### Computed surface energy, band gap and mean nearest-neighbour distance for films that contain lithium

The table below gives the surface energy, band gap and mean nearest-neighbour distance of 10 films that contain lithium, all calculated with PBE in GPAW.

| crystal | crystal structure | film | surface energy (J/m²) | band gap (eV) | mean nearest-neighbour distance (Å) |
|---|---|---|---|---|---|
| LiYGa4(11-20) | P-6m2 | 8.7 Å | 1.04 | 0.0 | 2.72 |
| Li2LuIn(110) | Heusler | 9.6 Å | 0.92 | 0.0 | 2.91 |
| LiCdAg2(110) | Heusler | 9.4 Å | 0.68 | 0.0 | 2.81 |
| LiCu2P2(100) | I4/mmm | 3.9 Å | 0.65 | 0.0 | 2.28 |
| Li3As(110) | Fm-3m | 19.5 Å | 0.65 | 1.2 | 2.60 |
| LiBeP(100) | P4/nmm | 3.6 Å | 0.64 | 1.8 | 2.22 |
| LiP5(100) | Pna2_1 | 10.5 Å | 0.59 | 0.6 | 2.28 |
| LiIn4Cu(100) | I422 | 10.1 Å | 0.51 | 0.0 | 2.74 |
| LiCl(110) | rock salt | 14.6 Å | 0.30 | 5.2 | 2.46 |
| LiAg3Br4(010) | C2/m | 6.1 Å | 0.23 | 1.4 | 2.65 |

On the whole, crystals with a larger band gap have a lower surface energy, though not without exceptions. Li3As(110) goes against this: its band gap is larger than that of LiIn4Cu(100) (1.2 eV against 0.0 eV), yet its surface energy is higher (0.65 J/m² against 0.51 J/m²).